### Crystals that contain niobium: calculated densities of states near the Fermi level

Calculated with LAK in VASP, the densities of states near the Fermi level of 8 crystals that contain niobium are collected in the table below. All geometries come from an earlier relaxation with PBEsol. The column for mean atomic mass follows from each formula and is not an output of the calculations.

```
crystal             DOS within 0.2 eV of the Fermi level (states/eV per atom)  mean atomic mass (u)
Ta3Nb3Pb2 (R32)                                                          1.01                154.50
TaNbSe5 (Amm2)                                                           0.55                 95.53
HfNb2Si3 (Cmmm)                                                          0.44                 74.76
TaNb2N3 (I4/mmm)                                                         0.42                 68.13
TaNbC2 (P-6m2)                                                           0.41                 74.47
NbSnPb2O6 (P4/mmm)                                                       0.37                 72.20
Nb2Si3C5 (R3m)                                                           0.34                 33.01
SrNbO3 (P4/mbm)                                                          0.25                 45.70
```

Where mean atomic mass is higher, density of states near the Fermi level is usually higher too. One exception: TaNbC2 has the higher mean atomic mass (74.47 u against 68.13 u for TaNb2N3), yet its density of states near the Fermi level (0.41 states/eV per atom) is lower than that of TaNb2N3 (0.42 states/eV per atom). Splitting the table, the 4 crystals that contain tantalum average 0.60 states/eV per atom in density of states near the Fermi level, while the remaining ones average 0.35 states/eV per atom. Of all entries, Ta3Nb3Pb2 has the highest density of states near the Fermi level at 1.01 states/eV per atom, while SrNbO3 has the lowest at 0.25 states/eV per atom.